## Crystals of space group Pnma, calculated density and band gap

The table below lists the density and band gap of 8 crystals of space group Pnma, calculated with LDA in the unnamed plane-wave code. Keep in mind that the mean atomic mass comes from the formula alone, not from the calculations.

| crystal | mean atomic mass (u) | density (g/cm³) | band gap (eV) |
|---|---|---|---|
| SnS | 75.38 | 5.51 | 0.65 |
| Sb2S3 | 67.94 | 4.97 | 1.09 |
| NiGe | 65.66 | 8.56 | 0.00 |
| BaZrS3 | 64.95 | 4.55 | 0.85 |
| Ni2Si | 48.49 | 7.80 | 0.00 |
| TiSi | 37.98 | 4.46 | 0.00 |
| CaTiO3 | 27.19 | 4.23 | 2.43 |
| HC2Cl5 | 25.29 | 2.21 | 4.29 |

- In most cases, the crystal with the higher mean atomic mass also has the higher density.
- Against the tendency, the density of SnS is lower than that of NiGe (5.51 g/cm³ against 8.56 g/cm³), even though SnS has the higher mean atomic mass (75.38 u against 65.66 u).
- The lower density of SnS comes from the room its atoms take up. The volume per atom is 22.70 Å³ for SnS and 12.73 Å³ for NiGe, and this outweighs the heavier atoms of SnS, because density is mean atomic mass divided by volume per atom.
- Although the mean atomic mass of NiGe (65.66 u) is close to that of BaZrS3 (64.95 u), their density differs clearly, 8.56 g/cm³ for NiGe and 4.55 g/cm³ for BaZrS3.

With LDA, volumes usually end up slightly below measured values, and densities correspondingly slightly too high.